The following table summarises calculated lattice parameter c and maximum zone-centre phonon frequency without LO shift for 11 crystals of space group Pmmm, obtained with rigid-ion Morse in LAMMPS.

| crystal | c (Å) | max. phonon at Γ, no LO shift (cm⁻¹) |
|---|---|---|
| ZrGeO4 | 6.733 | 1043.31 |
| Ti2SiSnO8 | 6.462 | 943.14 |
| Si3GeO8 | 6.117 | 1023.12 |
| BaSrZrSnO6 | 5.841 | 876.62 |
| SiGe2SnO8 | 6.328 | 988.83 |
| BaSrTiSnO6 | 5.694 | 751.41 |
| Zr3GeO8 | 6.801 | 1015.36 |
| SrCaTiSnO6 | 5.601 | 823.98 |
| Si3SnO8 | 6.291 | 1011.69 |
| TiSiO4 | 6.279 | 970.49 |
| TiSi2SnO8 | 6.444 | 974.68 |

At 1043.31 cm⁻¹, the maximum zone-centre phonon frequency without LO shift of ZrGeO4 is highest among these crystals, and at 751.41 cm⁻¹, that of BaSrTiSnO6 is lowest. The lattice parameter c and the maximum zone-centre phonon frequency without LO shift broadly rise together. Where the lattice parameter c is larger, the maximum zone-centre phonon frequency without LO shift is usually higher too. Comparing Ti2SiSnO8 with Si3GeO8 shows a departure from the tendency: Ti2SiSnO8 has the larger lattice parameter c (6.462 Å versus 6.117 Å) but the lower maximum zone-centre phonon frequency without LO shift (943.14 cm⁻¹ versus 1023.12 cm⁻¹). For the 3 crystals that contain strontium, the maximum zone-centre phonon frequency without LO shift averages 817.34 cm⁻¹. The remaining entries average 996.33 cm⁻¹.